The following table collects the calculated mean nearest-neighbour distance, refractive index, minimum direct gap and maximum zone-centre phonon frequency without LO shift of 9 crystals that contain fluorine. The calculations were carried out in the unnamed code at the PBE+D3(BJ) level.

```
crystal   structure  mean nearest-neighbour distance (Å)  long-wavelength refractive index  minimum direct gap (eV)  max. phonon at Γ, no LO shift (cm⁻¹)
KF        rock salt                                 2.67                              1.41                     6.17                                   183
Sc2Br3F3         R3                                 2.28                              1.82                     3.17                                   392
PbF4         I4/mmm                                 2.07                              1.73                     2.18                                   572
NbF5           I4/m                                 1.90                              1.54                     4.53                                   679
TaF5           I4/m                                 1.91                              1.51                     5.18                                   696
AsF5           I4/m                                 1.75                              1.45                     3.99                                   728
GeF4         I4/mmm                                 1.79                              1.50                     4.18                                   761
PF5            I4/m                                 1.62                              1.38                     6.01                                   924
AsH4F        Cmc2_1                                 1.34                              1.30                     4.90                                  3289
```

A larger minimum direct gap goes, as a rule, with a lower refractive index. Of KF and AsH4F, it is KF that has the larger minimum direct gap (6.17 eV, against 4.90 eV for AsH4F). Its refractive index, however, is higher: 1.41 against 1.30. The tendency is also violated by NbF5 relative to AsF5. With 4.53 eV, the minimum direct gap of NbF5 is larger than the 3.99 eV of AsF5, whereas the refractive index of NbF5 is higher, at 1.54 against 1.45. Of all crystals listed, KF has the largest minimum direct gap (6.17 eV) and PbF4 the smallest (2.18 eV).